### Calculated volume per atom and formation energy of crystals that contain selenium

This table summarises the volume per atom and formation energy of 13 crystals that contain selenium. The values are not measured but were calculated with PET-OMAD-S in UPET 0.3.1.

```
crystal        structure  volume per atom (Å³)  formation energy (eV/atom)
Cs6YSc2As3Se3      P-62m                41.051                      −0.647
TlSe              I4/mcm                27.493                      −0.248
Mg2Zn3Te3Se2         R3m                27.404                      −0.679
Cd2SeS                C2                26.379                      −0.595
ZnCd2Se3            P3m1                26.168                      −0.580
ZrHfSe4             Cmmm                25.516                      −1.191
Ge5Te4Se          I4/mmm                24.869                      −0.111
LaGaSe3             R-3c                24.097                      −1.034
GePbSeS           Pmn2_1                24.073                      −0.381
SbSe3             P4/mmm                23.481                       0.092
Mg2Zn4Se5S          P3m1                22.999                      −0.856
PtSe2               Pa-3                19.272                      −0.235
LiAsSe2           P4/mmm                19.224                      −0.475
```

No clear relation between the volume per atom and the formation energy is evident in this table. A similar volume per atom does not guarantee a similar formation energy: LaGaSe3 and GePbSeS, at 24.097 Å³ and 24.073 Å³, have a formation energy of −1.034 eV/atom and −0.381 eV/atom respectively. The formation energy ranges from −1.191 eV/atom for ZrHfSe4 to 0.092 eV/atom for SbSe3.